Crystals that contain oxygen, calculated band gaps

The table lists the band gaps of 9 crystals that contain oxygen, as calculated with rSCAN in VASP. Prior to these calculations, the structures were relaxed with PBE. The mean atomic mass is not a calculated result but follows from the formula.

| crystal | band gap (eV) | mean atomic mass (u) |
|---|---|---|
| Si2N2O (Cmc2_1) | 5.36 | 20 |
| AlRuBi2O6 (R3) | 0.00 | 64 |
| WMoO6 (P4mm) | 0.39 | 47 |
| K2CoNiO4 (P-3m1) | 0.00 | 32 |
| TiNbO4 (Cmmm) | 0.00 | 34 |
| TaVO5 (I4mm) | 0.38 | 45 |
| LaFe2SbO6 (R3) | 0.00 | 47 |
| Ba2ZrTiO6 (Amm2) | 2.57 | 51 |
| ZrHfTiVO8 (Cmm2) | 0.67 | 41 |

In this table, mean atomic mass and band gap do not appear to be related in any clear way.

It should be kept in mind that some of these crystals exist only on paper. Calculations of this kind do not establish whether they can be made.